This table gives the densities of states near the Fermi level for 8 crystals that contain indium. The values come from calculations with vdW-DF, done in SIESTA 5.4.2. The geometry of each crystal was relaxed beforehand, using r2SCAN. The mean atomic mass in the table was not calculated. It is taken from the formula.

| crystal | structure | DOS within 0.2 eV of the Fermi level (states/eV per atom) | mean atomic mass (u) |
|---|---|---|---|
| V2InC | P6_3/mmc | 0.653 | 57.18 |
| InNi2 | P6_3/mmc | 0.678 | 77.40 |
| GaInAu2O4 | C2/m | 0.107 | 80.31 |
| InCu2 | P6_3/mmc | 0.198 | 80.64 |
| CaIn2 | P6_3/mmc | 0.159 | 89.91 |
| La2InNi2 | P4/mbm | 0.701 | 102.01 |
| InAg2 | P6_3/mmc | 0.269 | 110.19 |
| InAu3Sb2 | I4/mmm | 0.412 | 158.21 |

The density of states near the Fermi level does not follow the mean atomic mass in any clear way in this table. The density of states near the Fermi level is highest for La2InNi2, with 0.701 states/eV per atom. It is lowest for GaInAu2O4, with 0.107 states/eV per atom.